The table below holds the lattice parameter b and phonon-limited resistivity at 300 K for 13 crystals of space group C222 that contain silicon. All values are computed with r2SCAN in the unnamed plane-wave code.

```
crystal       b (Å)  resistivity from phonons at 300 K (μΩ cm)
Ti2TaSi6     8.1715                                      12.61
TiTa2Si6     8.2468                                      14.21
Ti2TaSi4Ge2  8.3118                                      14.29
Ti2NbSi4Ge2  8.3236                                      15.13
Ti2VSi4Ge2   8.2225                                      15.65
TiNb2Si6     8.2707                                      16.18
Ti2WSi6      8.1185                                      16.40
Ti2MoSi6     8.1210                                      17.23
Ti2MoSi4Ge2  8.2673                                      18.65
TiV2Si6      7.9361                                      19.23
NbW2Si6      8.0495                                      35.79
NbV2Si6      7.9913                                      42.49
NbMo2Si6     8.0536                                      43.69
```

- The lattice parameter b ranges from 7.9361 Å for TiV2Si6 up to 8.3236 Å for Ti2NbSi4Ge2.
- As a rule, the phonon-limited resistivity at 300 K is lower where the lattice parameter b is larger, though not in every case.
- This does not hold for TiNb2Si6 and Ti2TaSi6: TiNb2Si6 has the larger lattice parameter b of the two, 8.2707 Å against 8.1715 Å, and still the higher phonon-limited resistivity at 300 K, 16.18 μΩ cm against 12.61 μΩ cm.
- The 4 crystals that contain germanium have a mean lattice parameter b of 8.2813 Å, the others one of 8.1066 Å.
- I find no steady trend in the lattice parameter b along Ti2VSi4Ge2 8.2225 Å, Ti2NbSi4Ge2 8.3236 Å, Ti2TaSi4Ge2 8.3118 Å, where a single element moves down a group.

Some of the crystals in this data set exist only on paper, and calculations like these do not show which of them can be made.